Band gap, ionisation energy and electron affinity in a set of films that contain sulfur

The band gap, ionisation energy and electron affinity tabulated here were calculated for 9 films that contain sulfur. The calculations used HSE06@PBE and were run in GPAW. The crystal structures were relaxed beforehand with PBEsol, a different method from the one used for the values here.

```
crystal         crystal structure                    film  band gap (eV)  ionisation energy (eV)  electron affinity (eV)
ZrSnS4(110)                  Imma                   7.7 Å            1.9                   6.764                    4.91
AlGaS3(010)                  C2/m                   7.2 Å            2.1                   6.000                    3.89
Al2CS(11-20)                 P3m1                   6.9 Å            2.4                   5.445                    3.01
MgZnS2(11-20)                 R3m                   5.8 Å            3.9                   6.862                    2.94
SrCaS2(110)                     –  8 Å, Ca at the surface            3.4                   5.353                    1.98
GaInTeS(100)               Pmn2_1                   8.2 Å            0.9                   5.733                    4.83
Si5S2O8(10-10)                  –   7 Å, S at the surface            2.6                   7.408                    4.77
ZrSO(001)                   P2_13                   5.7 Å            3.5                   6.094                    2.59
InS(001)                     Pnnm                   7.9 Å            1.9                   5.924                    4.00
```

At 3.9 eV, the band gap of MgZnS2(11-20) exceeds that of every other entry, and at 0.9 eV, the band gap of GaInTeS(100) is below all the rest. Taken as a whole, the table suggests that a smaller electron affinity usually accompanies a larger band gap.

MgZnS2(11-20) and SrCaS2(110) illustrate an exception: the band gap of MgZnS2(11-20) (3.9 eV) is larger than that of SrCaS2(110) (3.4 eV), but the electron affinity of MgZnS2(11-20) (2.94 eV) is larger than that of SrCaS2(110) (1.98 eV). Another exception is found in Si5S2O8(10-10) and AlGaS3(010). Although Si5S2O8(10-10) has the larger band gap, at 2.6 eV compared with 2.1 eV, its electron affinity is larger, being 4.77 eV against 3.89 eV for AlGaS3(010).